# Young's modulus, volume per atom and minimum optical phonon frequency of crystals that contain nickel

Below are 8 crystals that contain nickel with their Young's modulus, volume per atom and minimum optical phonon frequency. All values were calculated with SevenNet-0 using SevenNet.

| crystal | structure | Young's modulus (GPa) | volume per atom (Å³) | min. optical phonon at Γ (cm⁻¹) |
|---|---|---|---|---|
| Fe4Ni3Pt | C2/m | 134.8 | 11.8 | 79.7 |
| Al5CoNi4 | P4/mmm | 123.6 | 11.9 | 73.9 |
| TaAlCoNi | P4mm | 142.3 | 12.9 | 107.0 |
| Fe2NiPt | R-3m | 110.2 | 13.0 | 54.8 |
| MnNiPtRu | Pmmm | 174.8 | 13.2 | 63.1 |
| Al3NiPt | P3m1 | 104.3 | 15.1 | 110.0 |
| NiAu2Sn3 | R-3c | 31.4 | 21.7 | 26.4 |
| Rb4Ni3Pd3S8 | C2 | 17.4 | 24.8 | 13.6 |

Young's modulus ranges from 17.4 GPa for Rb4Ni3Pd3S8 to 174.8 GPa for MnNiPtRu. Crystals with a larger volume per atom mostly have a lower Young's modulus. An exception: MnNiPtRu, with volume per atom 13.2 Å³, has a Young's modulus of 174.8 GPa, while Al5CoNi4, with volume per atom 11.9 Å³, has 123.6 GPa. So MnNiPtRu has the larger volume per atom, but its Young's modulus is higher. Fe2NiPt and MnNiPtRu have nearly the same volume per atom (13.0 Å³ and 13.2 Å³) but clearly different Young's modulus (110.2 GPa and 174.8 GPa). The mean Young's modulus is 131.0 GPa among the 4 crystals that contain platinum and 78.7 GPa among the rest. Caution: not every crystal here is known to be makeable, and some exist only on paper.